For 6 crystals of three elements I computed extinction coefficient at 589 nm, reflectance at 589 nm and median optical transition energy at the MVS level in VASP 6.6.1. The table gives the values. For the structures, I used those obtained earlier by relaxation with r2SCAN+rVV10.

| crystal | extinction coefficient at 589 nm | reflectance at 589 nm (%) | median optical transition energy (eV) |
|---|---|---|---|
| GeSnO3 (R-3) | 0.00 | 12.68 | 7.868 |
| PdGeO3 (C2/m) | 0.20 | 15.71 | 6.167 |
| SnPb5O8 (P-1) | 0.00 | 17.00 | 5.961 |
| GePb5O8 (P-1) | 0.00 | 18.91 | 5.898 |
| PdGeS3 (C2/m) | 0.51 | 30.35 | 4.892 |
| PdGeTe3 (C2/m) | 2.17 | 45.47 | 2.882 |

I find the highest median optical transition energy for GeSnO3 (7.868 eV) and the lowest for PdGeTe3 (2.882 eV). Without a single exception, the sequence by reflectance at 589 nm is the sequence by median optical transition energy turned around. Averaged over the 3 crystals that contain palladium, the median optical transition energy is 4.647 eV, against 6.576 eV for the remaining ones.